Crystals with the Heusler structure that contain mercury: calculated lattice parameter a and density

Calculated values of lattice parameter a and density are given below for 11 crystals with the Heusler structure that contain mercury. All were obtained with PBE in VASP 6.6.1.

```
crystal   a (Å)  density (g/cm³)
AgAuHg2  6.8838            14.38
ScAuHg2  6.8867            13.08
CdCo2Hg  6.2985            11.45
LiErHg2  7.1813            10.32
LiGdHg2  7.1908            10.10
LiNdHg2  7.3568             9.21
LaMgHg2  7.4452             9.08
Ti2CdHg  6.7120             8.98
Eu2InHg  7.8429             8.53
La2ZnHg  7.7001             7.91
Sr2CdHg  8.0857             6.13
```

On the whole, the density is lower where the lattice parameter a is larger, although the tendency is not strict. One departure from this is found for LiErHg2 compared with Ti2CdHg. The lattice parameter a is larger for LiErHg2 (7.1813 Å against 6.7120 Å), but the density is higher (10.32 g/cm³ against 8.98 g/cm³). Values of the lattice parameter a range from 6.2985 Å for CdCo2Hg to 8.0857 Å for Sr2CdHg.

The densities here are likely slightly too low, since PBE usually gives volumes slightly larger than measured.